Table of density of states near the Fermi level, net spin moment per atom and degree of spin polarisation near the Fermi level: crystals that contain aluminium

This table covers 8 crystals that contain aluminium. Their density of states near the Fermi level, net spin moment per atom and degree of spin polarisation near the Fermi level come from r2SCAN calculations run in VASP 6.6.1. All calculations use structures previously relaxed with PBEsol. The mean atomic mass column is derived from each formula rather than computed.

```
crystal,structure,DOS within 0.2 eV of the Fermi level (states/eV per atom),mean atomic mass (u),net moment per atom (μB),degree of spin polarisation (%)
AlCoPtRu2,I4mm,0.994,96.63,0.714,2
Al3CoIr4,P3m1,0.503,113.59,0.124,8
ScMn2AlAs,I4mm,0.543,51.35,0.956,25
Mn4Al5Ni,P4/mmm,0.448,41.34,0.996,25
Mn4Al5Co,P4/mmm,0.405,41.36,1.001,31
Al5CoW2,P4/mmm,0.305,70.19,0.235,63
AlCoCu,half-Heusler,1.199,49.82,0.417,66
LaTiAl2O6,P-3m1,0.342,33.67,0.100,100
```

The degree of spin polarisation near the Fermi level ranges from 2 % for AlCoPtRu2 to 100 % for LaTiAl2O6. In most pairs, the crystal with the higher mean atomic mass has the lower degree of spin polarisation near the Fermi level. Compare Al5CoW2 with Mn4Al5Ni: the mean atomic mass is 70.19 u against 41.34 u, while the degree of spin polarisation near the Fermi level is 63 % against 25 %, so Al5CoW2 has the higher degree of spin polarisation near the Fermi level despite the higher mean atomic mass.